Layer spacing and density of states near the Fermi level in sheets that contain iodine

The layer spacing and density of states near the Fermi level shown here were calculated for 13 sheets that contain iodine with VASP at the PBE+D3(BJ) level.

| crystal | form | layer spacing (Å) | DOS within 0.2 eV of the Fermi level (states/eV per atom) |
|---|---|---|---|
| IrAsI | 2 layers | 5.39 | 0.6 |
| PdPtAsI | 2 layers | 6.16 | 0.4 |
| WPI | 3 layers | 6.23 | 0.4 |
| MoAsI | 3 layers | 6.39 | 0.5 |
| Ni3CuI8 | 2 layers | 6.44 | 0.5 |
| CaNiPI | 2 layers | 7.38 | 0.8 |
| MgSnI2O2 | 2 layers | 9.11 | 0.3 |
| AlPd4RuI2 | 2 layers | 10.35 | 0.9 |
| La2PI2 | 2 layers | 10.82 | 0.4 |
| La2TeI2 | 2 layers | 10.88 | 0.5 |
| Ce2TeI2 | parallel, I over Ce | 10.96 | 2.6 |
| Ti5AlI2 | 2 layers | 11.06 | 1.0 |
| Al2GePbI2 | parallel, I over Al | 12.02 | 0.3 |

No consistent trend connects the densities of states near the Fermi level to the layer spacings in this set. La2TeI2 and Ce2TeI2 have nearly the same layer spacing (10.88 Å and 10.96 Å) but clearly different densities of states near the Fermi level (0.5 states/eV per atom and 2.6 states/eV per atom).